Listed here are 12 crystals that contain gallium with their volume per atom, minimum direct gap and density, as calculated with revPBE+D3(BJ) in GPAW 26.7.0.

\begin{tabular}{lrrrr}
\hline
crystal & structure & volume per atom (Å³) & minimum direct gap (eV) & density (g/cm³) \\
\hline
Al2GaP3 & P3m1 & 20.11 & 2.314 & 3.0 \\
GaP & wurtzite & 20.37 & 1.470 & 4.1 \\
Ga4SeS3 & P3m1 & 21.91 & 1.388 & 4.3 \\
Al2GaAs3 & P3m1 & 22.59 & 1.326 & 4.3 \\
Ga2SeS & P-6m2 & 22.48 & 1.032 & 4.6 \\
Ga2AsP & Pmn2\_1 & 21.56 & 1.010 & 4.7 \\
Al2GaSb3 & P3m1 & 28.48 & 0.744 & 4.8 \\
Ga4P3N & P-4m2 & 17.95 & 0.622 & 4.5 \\
GaInSe2 & R3m & 26.01 & 0.422 & 5.5 \\
Ga2TeSe & R3m & 26.40 & 0.337 & 5.4 \\
GaSb & zinc blende & 28.35 & 0.227 & 5.6 \\
Ga2TeSe & P-6m2 & 26.56 & 0.172 & 5.4 \\
\hline
\end{tabular}

Of the crystals listed, Al2GaSb3 has the largest volume per atom, 28.48 Å³, and Ga4P3N the smallest, 17.95 Å³. Where one crystal has a higher density than another, its volume per atom is usually larger too. The tendency does not hold for Ga2AsP and Al2GaAs3: with 4.7 g/cm³ the density of Ga2AsP is higher than the 4.3 g/cm³ of Al2GaAs3, while the volume per atom of Ga2AsP, 21.56 Å³, is smaller than that of Al2GaAs3, 22.59 Å³. For density I use the mean atomic mass divided by the volume per atom. Mass in u over volume in Å³, multiplied by 1.6605, yields g/cm³. A mean volume per atom of 20.00 Å³ for the 4 crystals that contain phosphorus stands against a mean of 25.35 Å³ for all others. In the series Al2GaP3 20.11 Å³, Al2GaAs3 22.59 Å³, Al2GaSb3 28.48 Å³ a single element is replaced by the next one down its group each time, and each replacement raises the volume per atom.